Mean nearest-neighbour distance, density and formation energy of crystals that contain nickel

This table holds calculated mean nearest-neighbour distance, density and formation energy for 9 crystals that contain nickel. The calculations used PBEsol and were run in SIESTA 5.4.2.

\begin{tabular}{lrrrr}
\hline
crystal & structure & mean nearest-neighbour distance (Å) & density (g/cm³) & formation energy (eV/atom) \\
\hline
Ni5CuSn6 & P-3m1 & 2.547 & 8.61 & -0.16 \\
CoNi3 & P6\_3/mmc & 2.451 & 9.31 & 0.01 \\
NbAl2CoNi2 & Amm2 & 2.494 & 7.11 & -0.42 \\
Nb4NiSi & P4/mcc & 2.557 & 8.09 & -0.40 \\
Co3NiSn4 & R3 & 2.591 & 9.54 & 0.04 \\
MnFe2Ni9 & P-3m1 & 2.460 & 9.04 & -0.10 \\
Na4NiPdAs4 & C2/m & 2.644 & 4.40 & -0.36 \\
Al4Co3Ni & R3 & 2.375 & 5.98 & -0.46 \\
Ni3Te4 & C2/m & 2.601 & 8.13 & -0.10 \\
\hline
\end{tabular}

- Where the formation energy is higher, the density is mostly higher too.
- Na4NiPdAs4 and NbAl2CoNi2 go against this tendency. Na4NiPdAs4 has the higher formation energy of the two (−0.36 eV/atom against −0.42 eV/atom). Yet its density is lower: 4.40 g/cm³ against 7.11 g/cm³.
- Co3NiSn4 and Na4NiPdAs4 mark the two ends of the density range. The value is 9.54 g/cm³ for Co3NiSn4 and 4.40 g/cm³ for Na4NiPdAs4.